### Calculated bulk modulus, shear modulus and Debye temperature for crystals of space group Cm that contain arsenic

For 12 crystals of space group Cm that contain arsenic, the bulk modulus, shear modulus and Debye temperature were calculated with PBEsol using VASP 6.6.1. The results are collected in the following table.

```
crystal         bulk modulus (GPa)  shear modulus (GPa)  elastic Debye temperature (K)
B3SbAsP                     135.42                118.9                          654.3
TaNbAs4                     142.90                100.7                          423.4
Al3SbAsP                     69.18                 37.0                          370.2
Al5Sb2As2P                   65.76                 35.5                          349.6
Ga3SbAsP                     66.79                 41.0                          325.8
Ga4Sb2AsP                    62.45                 38.1                          304.8
AlGaSbAs                     59.25                 33.1                          296.7
AlGaIn2As4                   63.29                 32.9                          285.9
In2CdSnAsP3                  62.87                 29.7                          272.8
AlGa2Cd3As3Se3               60.09                 26.7                          254.6
In3SbAsP                     53.61                 25.7                          234.9
Mg6Sb3As                     46.78                 14.5                          220.7
```

- As a rule, though not without exceptions, a higher Debye temperature is accompanied by a higher shear modulus.
- A counterexample is provided by Al3SbAsP and Ga3SbAsP. The former has the higher Debye temperature, 370.2 K as opposed to 325.8 K, but the lower shear modulus, 37.0 GPa as opposed to 41.0 GPa.
- The series B3SbAsP 654.3 K, Al3SbAsP 370.2 K, Ga3SbAsP 325.8 K, In3SbAsP 234.9 K replaces one element by successive members further down the same group. The Debye temperature decreases with every step.
- The Debye temperature ranges from 220.7 K for Mg6Sb3As to 654.3 K for B3SbAsP.